Results for crystals with the Heusler structure: lattice parameter a and elastic constant C11

Below are lattice parameter a and elastic constant C11 for 14 crystals with the Heusler structure. All numbers come from our own PBEsol calculations in Quantum ESPRESSO 7.5.

```
crystal   a (Å)  C11 (GPa)
ScInCu2  6.3081     150.63
MnNi2Sb  5.9685     160.89
ScAlCu2  6.1185     166.70
TiNbRu2  6.1867     324.64
Li2MgTl  6.6604      39.59
LiIn2Ru  6.4192     137.87
Mg2AuAs  6.6416     134.71
MgNi2Sb  6.0994     157.01
YInCu2   6.5250     145.57
TaInNi2  6.0954     235.15
FeNi2Sb  5.9237     164.29
TiAlAu2  6.3719     167.38
NaAu2Sb  6.8124      77.87
TiNi2Sn  6.0385     194.98
```

The table shows the lattice parameter a mostly running against the elastic constant C11: higher elastic constant C11, smaller lattice parameter a. Compare TiNbRu2 with MnNi2Sb: the elastic constant C11 of TiNbRu2 is higher (324.64 GPa against 160.89 GPa), and still its lattice parameter a is larger, at 6.1867 Å against 5.9685 Å. Among these crystals, TiNbRu2 shows the highest elastic constant C11 (324.64 GPa), while Li2MgTl shows the lowest (39.59 GPa). Averaged over the 3 crystals that contain titanium, the elastic constant C11 is 229.00 GPa, against 142.75 GPa for the rest.